**Computed density, product of resistivity and mean free path, Drude plasma energy and mean nearest-neighbour distance across crystals of four elements**

For 6 crystals of four elements, I calculated density, product of resistivity and mean free path, Drude plasma energy and mean nearest-neighbour distance with r2SCAN in the unnamed plane-wave code, and the table collects them.

| crystal | density (g/cm³) | resistivity × mean free path (×10⁻¹⁶ Ω m²) | Drude plasma energy (eV) | mean nearest-neighbour distance (Å) |
|---|---|---|---|---|
| PtIrWMo (Pmmm) | 18.5 | 9.56 | 6.2 | 2.730 |
| TaAlRhRu (P4mm) | 11.8 | 10.60 | 5.0 | 2.617 |
| WMoSiN (Pmm2) | 10.5 | 15.41 | 4.0 | 2.265 |
| WMoSiC (Pmm2) | 10.3 | 13.36 | 4.2 | 2.284 |
| TiNbCN (Pmm2) | 6.4 | 11.48 | 3.8 | 2.205 |
| TiVSi2Ge2 (F222) | 5.9 | 19.83 | 3.9 | 2.536 |

- There is a tendency for Drude plasma energy and density to rise together: where the Drude plasma energy is higher, the density is usually higher too.
- Against the tendency, WMoSiC and WMoSiN stand the other way round in density: WMoSiC has the higher Drude plasma energy (4.2 eV vs. 4.0 eV), but a density of 10.3 g/cm³, which is lower than 10.5 g/cm³.
- Mean density: 13.1 g/cm³ for the 3 crystals that contain molybdenum, 8.0 g/cm³ for all the others.